Calculated substitution energy and maximum gap near the Fermi level of 12 point defects in crystals that contain zinc are given below. Method: PBEsol. Program: VASP 6.6.1.

```
crystal    crystal structure                      defect  substitution energy (eV)  max. gap near the Fermi level (eV)
ZnO                 wurtzite  Be-doped, cell of 36 atoms                    −2.187                               0.848
Mg2Zn3O5                  Cm  Ga-doped, cell of 30 atoms                    −0.156                               1.455
ZnCdO2                  P3m1  Bi-doped, cell of 36 atoms                     0.244                               0.788
ZnH4SeN2                P2_1  Cd-doped, cell of 32 atoms                     0.436                               2.222
RbZnF3      cubic perovskite  Cd-doped, cell of 40 atoms                     0.659                               3.440
ZnCd5Se6                  R3  In-doped, cell of 24 atoms                     0.821                               0.383
ZnSnP2                 I-42d  Be-doped, cell of 32 atoms                     0.983                               0.970
Zn2SiGeP4                I-4   B-doped, cell of 32 atoms                     1.164                               0.990
Zn4SeS3                  R3m  Cu-doped, cell of 32 atoms                     1.635                               1.548
ZnSnO3                  C2/m  Bi-doped, cell of 30 atoms                     2.528                               0.962
ZnTe             zinc blende   C-doped, cell of 32 atoms                     5.343                               1.172
MgZnCdO3                  Cm   N-doped, cell of 24 atoms                     5.405                               0.418
```

Substitution energy: maximum 5.405 eV (N-doped MgZnCdO3), minimum −2.187 eV (Be-doped ZnO). In this table, maximum gap near the Fermi level does not follow substitution energy in any clear way. All defects are neutral, and their energies are for atom exchange with the pure elements.